Here we look at 9 crystals of four elements. Their volume per atom and effective hole mass were calculated with PBE in CP2K and are given in the table.

```
crystal	structure	volume per atom (Å³)	hole mass (mₑ)
ZrHfTi2O8	Pmmm	11.8	2.36
BaTiFe2O6	R3	12.2	1.93
LaSc2FeO6	R3	12.7	3.49
HfTi2Pb3O9	P4/mmm	13.1	0.43
TiPbSO2	P4mm	17.3	0.50
Ba2Hf2N3F3	P-4m2	15.8	1.26
LaLu2YO6	P4/mmm	15.1	0.85
TiSi2CO8	P3	15.6	1.90
Cs2SnPbCl6	P4/mmm	37.3	0.16
```

The largest effective hole mass belongs to LaSc2FeO6 (3.49 mₑ). The smallest effective hole mass belongs to Cs2SnPbCl6 (0.16 mₑ). On the whole, the effective hole mass goes down as the volume per atom goes up: where the volume per atom is larger, the effective hole mass tends to be smaller. The tendency does not hold everywhere. Compare Ba2Hf2N3F3 and HfTi2Pb3O9: the volume per atom is 15.8 Å³ for Ba2Hf2N3F3 and 13.1 Å³ for HfTi2Pb3O9, while the effective hole mass is 1.26 mₑ for Ba2Hf2N3F3 and 0.43 mₑ for HfTi2Pb3O9, so the effective hole mass of Ba2Hf2N3F3 is larger.